## Calculated values of ionisation energy, mean nearest-neighbour distance, band gap and electron affinity across single layers

For 7 single layers, the ionisation energy, mean nearest-neighbour distance, band gap and electron affinity were calculated with LDA using Quantum ESPRESSO, and the results are collected in the table below.

```
crystal	ionisation energy (eV)	mean nearest-neighbour distance (Å)	band gap (eV)	electron affinity (eV)
SiF4	11.0	1.653	7.236	3.8
GeF4	11.0	1.764	4.733	6.3
ZrS3	6.1	2.329	0.898	5.2
WMoSe4	5.5	2.503	1.567	3.9
HfS2	6.4	2.505	1.014	5.4
CdCl2	8.0	2.598	3.909	4.1
PbBrF	7.2	2.689	2.871	4.3
```

Of the crystals listed, SiF4 has the largest band gap (7.236 eV) and ZrS3 the smallest (0.898 eV). The ionisation energy and the band gap broadly move together: crystals with a higher ionisation energy mostly show a larger band gap.

Compare ZrS3 with WMoSe4: the former has the higher ionisation energy, at 6.1 eV against 5.5 eV, but its band gap of 0.898 eV is smaller than the 1.567 eV of WMoSe4. Averaged over the 3 crystals that contain fluorine, the band gap is 4.947 eV. The remaining crystals average 1.847 eV.